# Values of bulk moduli for a set of crystals that contain yttrium

Below are 11 crystals that contain yttrium with their bulk moduli. The values come from calculations with PET-MAD-S 1.6, run in UPET. Unlike the other columns, the mean atomic mass needs no calculation. The formula gives it.

```
crystal	structure	mean atomic mass (u)	bulk modulus (GPa)
YZrHf2	P-6m2	134.28	70.77
LaYSb2	P4/mmm	117.83	56.12
LaYMgOs	F-43m	110.59	61.30
YBi3Cl12	Im-3m	71.33	35.72
Y4P2Se2S	P-42m	67.51	50.12
Y3InP4	Pm-3m	63.18	77.52
YAl	CsCl type	57.94	60.27
YScInN3	P3m1	48.45	172.88
Y2GaBP4	Pm	47.78	84.82
LuYF6	Fm-3m	47.23	81.93
YSc2AlN4	R3m	32.73	191.08
```

Now compare bulk modulus and mean atomic mass. Crystals with a higher bulk modulus mostly have a lower mean atomic mass. This is a tendency, not a strict rule. Not every pair follows the trend. For YZrHf2 the bulk modulus is 70.77 GPa and the mean atomic mass is 134.28 u. For Y4P2Se2S they are 50.12 GPa and 67.51 u. So YZrHf2 has the higher bulk modulus, but its mean atomic mass is higher. Look also at LaYSb2 and YBi3Cl12. Here LaYSb2 has the higher bulk modulus of the two, with 56.12 GPa against 35.72 GPa. Still, its mean atomic mass of 117.83 u is higher than the 71.33 u found for YBi3Cl12. A similar bulk modulus does not mean a similar mean atomic mass. LaYMgOs and YAl show this. The bulk modulus is 61.30 GPa against 60.27 GPa, but the mean atomic mass is 110.59 u against 57.94 u. Which crystal has the highest bulk modulus? It is YSc2AlN4, at 191.08 GPa. The lowest belongs to YBi3Cl12, at 35.72 GPa.